Crystals that contain tin: formation energy, mean nearest-neighbour distance and density

For 15 crystals that contain tin we calculated the formation energy, mean nearest-neighbour distance and density with MACE-MPA-0, using MACE, and collected the results in the table below. Unlike the other columns, the mean atomic mass does not come from the calculations but from the formula of each crystal.

| crystal | formation energy (eV/atom) | mean nearest-neighbour distance (Å) | density (g/cm³) | mean atomic mass (u) |
|---|---|---|---|---|
| LiSnO3 (P4mm) | -1.4285 | 2.059 | 4.181 | 34.73 |
| KScSn2O6 (Pmm2) | -2.1238 | 2.099 | 4.938 | 41.75 |
| Cu4SnAs10 (R3m) | 0.0289 | 2.433 | 5.430 | 74.81 |
| GeSn4 (R-3m) | 0.0362 | 2.740 | 5.484 | 109.49 |
| SnPbP2 (P2/c) | 0.0375 | 2.440 | 6.003 | 96.96 |
| Zn2Cd2Ge3SnO12 (R3) | -1.6166 | 1.975 | 6.354 | 44.21 |
| GeSnO4 (P2/c) | -1.7722 | 1.928 | 6.497 | 42.56 |
| La5Sn3I (P6_3/mcm) | -0.9108 | 3.325 | 6.577 | 130.84 |
| Si4Sn5Pb7 (P3m1) | 0.2922 | 2.747 | 6.627 | 134.77 |
| SnO2 (P4_2/mnm) | -1.8249 | 2.086 | 6.656 | 50.24 |
| ScTaSn2O6 (P4/mmm) | -2.3900 | 2.153 | 6.748 | 55.93 |
| HfZn4SnO8 (F-43m) | -1.9276 | 2.034 | 6.768 | 49.05 |
| La2ZnSnO6 (P4/mmm) | -2.4958 | 2.149 | 6.999 | 55.79 |
| CaHfSnPbO6 (F-43m) | -2.4792 | 2.223 | 7.664 | 64.05 |
| Ta2GeSnO8 (I-4) | -2.2981 | 1.938 | 8.217 | 56.77 |

Across the table, a larger mean nearest-neighbour distance tends to go with a higher mean atomic mass. Compare KScSn2O6 with Ta2GeSnO8. Although KScSn2O6 has the larger mean nearest-neighbour distance (2.099 Å, against 1.938 Å), its mean atomic mass of 41.75 u is lower than the 56.77 u of Ta2GeSnO8.